So what we're looking at is basal-plane product of resistivity and mean free path, basal-plane Drude plasma energy and formation energy for 11 crystals of space group P-3m1, all calculated with r2SCAN in the unnamed plane-wave code.

<table>
<tr><th>crystal</th><th>basal-plane product of resistivity and mean free path (×10⁻¹⁶ Ω m²)</th><th>basal-plane Drude plasma energy (eV)</th><th>formation energy (eV/atom)</th></tr>
<tr><td>W2Mo</td><td>7.84</td><td>7.782</td><td>-0.0003</td></tr>
<tr><td>NiCuSn2</td><td>8.59</td><td>7.654</td><td>-0.1108</td></tr>
<tr><td>TiAl2</td><td>7.21</td><td>5.780</td><td>-0.1591</td></tr>
<tr><td>Al2CuRu3</td><td>7.28</td><td>4.966</td><td>-0.3140</td></tr>
<tr><td>Ru3Si2</td><td>5.76</td><td>6.582</td><td>-0.3503</td></tr>
<tr><td>TiAl3Ni2</td><td>13.87</td><td>4.079</td><td>-0.5240</td></tr>
<tr><td>ZrTi2C3</td><td>26.30</td><td>3.604</td><td>-0.9912</td></tr>
<tr><td>Hf2TaC3</td><td>13.42</td><td>5.379</td><td>-1.0425</td></tr>
<tr><td>Zr2TaC2N</td><td>10.39</td><td>6.131</td><td>-1.3103</td></tr>
<tr><td>Sc3Sb2S</td><td>20.19</td><td>3.643</td><td>-1.4226</td></tr>
<tr><td>Hf2CO</td><td>32.51</td><td>2.717</td><td>-1.8664</td></tr>
</table>

There's a tendency here in the other direction. Where the basal-plane product of resistivity and mean free path is larger, the basal-plane Drude plasma energy is usually lower. If you compare NiCuSn2 with TiAl2, it goes against the trend. NiCuSn2 has the larger basal-plane product of resistivity and mean free path (8.59 ×10⁻¹⁶ Ω m² against 7.21 ×10⁻¹⁶ Ω m²), and still its basal-plane Drude plasma energy (7.654 eV) is higher than that of TiAl2 (5.780 eV). There is another exception in Zr2TaC2N and Al2CuRu3. Of the two, Zr2TaC2N has the larger basal-plane product of resistivity and mean free path, 10.39 ×10⁻¹⁶ Ω m² against 7.28 ×10⁻¹⁶ Ω m², yet its basal-plane Drude plasma energy is higher than that of Al2CuRu3: 6.131 eV compared with 4.966 eV. For basal-plane Drude plasma energy, the two ends are W2Mo at 7.782 eV and Hf2CO at 2.717 eV.